For 10 crystals of space group P-3m1, the minimum optical phonon frequency, maximum zone-centre phonon frequency without LO shift and formation energy were calculated with SevenNet-0 using SevenNet, and the results are collected in the table below.

| crystal | min. optical phonon at Γ (cm⁻¹) | max. phonon at Γ, no LO shift (cm⁻¹) | formation energy (eV/atom) |
|---|---|---|---|
| Zr6C5N | 82.0 | 651.0 | -1.02 |
| Ti4Fe2CN | 73.1 | 545.5 | -0.70 |
| Nb4BCS2 | -33.5 | 468.4 | -0.86 |
| VMo2N3 | 69.6 | 691.0 | -0.70 |
| Sr3Sc2TiO9 | -83.6 | 718.8 | -2.95 |
| Sr3Hf2PbO9 | -141.8 | 811.5 | -2.82 |
| Ba2GeTe3 | -93.2 | 142.6 | -1.20 |
| Sr3Hf2TiO9 | -96.1 | 827.0 | -3.32 |
| Ni3IrSi2 | 66.7 | 373.1 | -0.54 |
| K5LiF6 | -207.6 | 394.9 | -2.67 |

Crystals with a higher minimum optical phonon frequency tend to have a higher formation energy as well, although the relation is not strict. Zr6C5N departs from this tendency: its minimum optical phonon frequency is higher than that of Ni3IrSi2 (82.0 cm⁻¹ against 66.7 cm⁻¹), yet its formation energy is lower (-1.02 eV/atom against -0.54 eV/atom).

The highest formation energy in the table belongs to Ni3IrSi2, at -0.54 eV/atom, while the lowest is that of Sr3Hf2TiO9, at -3.32 eV/atom. The mean formation energy is -3.03 eV/atom for the 3 crystals that contain strontium and -1.10 eV/atom for those that do not.

It should be borne in mind that a negative frequency in the table stands for an imaginary one, and that an imaginary frequency means the structure is not stable in the form considered.